Calculations with WC in GPAW supplied the electron affinity, ionisation energy and minimum direct gap of the 17 films with (001) faces shown in the table. A relaxation with PBEsol preceded these calculations and supplied the crystal structures.

| crystal | crystal structure | film | electron affinity (eV) | ionisation energy (eV) | minimum direct gap (eV) |
|---|---|---|---|---|---|
| Ti3S2O4(001) | – | 7 Å, S at the surface | 5.919 | 6.9 | 1.0 |
| SnO2(001) | rutile | 8.0 Å | 5.903 | 6.5 | 0.6 |
| Ti3Se2O4(001) | – | 7 Å, Se at the surface | 5.619 | 6.2 | 0.5 |
| TiO2(001) | – | 7 Å, O at the surface | 4.825 | 6.3 | 1.8 |
| Ge2PbSe3(001) | – | 9 Å, Ge at the surface | 4.696 | 5.3 | 0.6 |
| Mg2PbSe3(001) | – | 9 Å, Mg at the surface | 4.688 | 5.0 | 0.7 |
| SiO2(001) | P4_32_12 | 9.1 Å | 4.605 | 7.9 | 3.3 |
| ZnO(001) | rock salt | 10.7 Å | 4.396 | 5.2 | 2.2 |
| Na3PSeS3(001) | – | 14 Å, Se at the surface | 3.633 | 5.8 | 2.1 |
| Na3PS4(001) | – | 14 Å, S at the surface | 3.349 | 5.7 | 2.4 |
| YNbO4(001) | P2/c | 5.3 Å | 3.163 | 7.3 | 4.1 |
| GaCl2(001) | Pnna | 14.2 Å | 3.157 | 6.8 | 3.7 |
| BaSnPbO4(001) | – | 13 Å, Pb at the surface | 2.852 | 5.2 | 2.8 |
| MgS(001) | rock salt | 12.9 Å | 2.734 | 5.5 | 3.2 |
| Sc2AlN3(001) | Immm | 18.3 Å | 2.724 | 3.3 | 0.7 |
| Ba2SnO4(001) | – | 13 Å, Ba at the surface | 1.263 | 3.8 | 2.6 |
| KF(001) | rock salt | 16.0 Å | 0.675 | 6.0 | 5.4 |

A larger electron affinity tends to go with a smaller minimum direct gap, although not in every case. One departure from the trend concerns SiO2(001) and Sc2AlN3(001). The electron affinity is 4.605 eV for SiO2(001) and 2.724 eV for Sc2AlN3(001), while the minimum direct gap is 3.3 eV and 0.7 eV respectively, so the minimum direct gap of SiO2(001) is larger.

Ge2PbSe3(001) and SiO2(001) have nearly the same electron affinity (4.696 eV and 4.605 eV) but clearly different values of the minimum direct gap, at 0.6 eV and 3.3 eV. The electron affinity is largest for Ti3S2O4(001), with 5.919 eV, and smallest for KF(001), with 0.675 eV.